Calculated mean nearest-neighbour distance and Young's modulus of crystals of space group R-3m

For 18 crystals of space group R-3m, we collect here the mean nearest-neighbour distance and Young's modulus as obtained from PBEsol calculations carried out in the unnamed plane-wave code. Note that the mean atomic mass is determined by the composition, not by the calculations.

| crystal | mean nearest-neighbour distance (Å) | mean atomic mass (u) | Young's modulus (GPa) |
|---|---|---|---|
| Ta2Re3 | 2.72 | 184 | 391.6 |
| CoPt | 2.62 | 127 | 326.9 |
| Ca3La3Pb2 | 3.49 | 119 | 60.0 |
| Ta6Al7 | 2.62 | 98 | 248.6 |
| Hf2Ta3C5 | 2.24 | 96 | 535.1 |
| CsLuS2 | 2.87 | 93 | 74.0 |
| ZrSn3Se8 | 2.70 | 90 | 42.5 |
| Cd2SeS | 2.75 | 84 | 88.8 |
| HfZn3Ga3 | 2.74 | 83 | 127.9 |
| YTaC2 | 2.29 | 73 | 391.7 |
| LiSbSe2 | 2.80 | 72 | 65.8 |
| NaInS2 | 2.69 | 50 | 77.0 |
| Y2HfB6 | 2.09 | 47 | 434.4 |
| V2GaC | 2.17 | 46 | 248.6 |
| MgCdO2 | 2.19 | 42 | 182.2 |
| Al2AsP | 2.55 | 40 | 125.3 |
| NiO | 2.06 | 37 | 205.2 |
| ScAlN2 | 2.11 | 25 | 404.0 |

Of all entries, Hf2Ta3C5 shows the highest Young's modulus and ZrSn3Se8 the lowest. A larger mean nearest-neighbour distance generally goes along with a lower Young's modulus in this set. An example of an exception is provided by Ta2Re3 and MgCdO2. The mean nearest-neighbour distance is larger for Ta2Re3 (2.72 Å) than for MgCdO2 (2.19 Å), but the Young's modulus is higher for Ta2Re3, at 391.6 GPa against 182.2 GPa. The 4 crystals that contain tantalum have a mean Young's modulus of 391.8 GPa, compared with 175.9 GPa for the rest.